Results for crystals of space group P-6m2: elastic constant C11, lattice parameter a and Young's modulus

For 10 crystals of space group P-6m2, the elastic constant C11, lattice parameter a and Young's modulus were calculated with rev-vdW-DF2 using CP2K, and the table gives the results.

```
crystal    C11 (GPa)  a (Å)  Young's modulus (GPa)
HfTaSe4        134.8   3.55                     62
TaCdSe2        115.3   3.41                     50
TaMoSe4        163.1   3.39                     69
TaNbS4         198.9   3.32                     93
WMoSe4         178.4   3.32                     81
TaMoSe2S2      188.1   3.32                     79
TaWSe2S2       193.9   3.32                     82
TiSiC2         351.5   3.32                    153
WMoS4          235.8   3.17                    102
GeSiC2         431.0   3.17                    110
```

Of all entries, TiSiC2 reaches the highest Young's modulus (153 GPa) and TaCdSe2 the lowest (50 GPa). Crystals with a higher elastic constant C11 mostly have a higher Young's modulus as well.

Compare TaMoSe2S2 with WMoSe4: the elastic constant C11 is 188.1 GPa against 178.4 GPa, while the Young's modulus is 79 GPa against 81 GPa, so TaMoSe2S2 has the lower Young's modulus despite the higher elastic constant C11. The 6 crystals that contain selenium have a mean Young's modulus of 70 GPa, the others one of 114 GPa.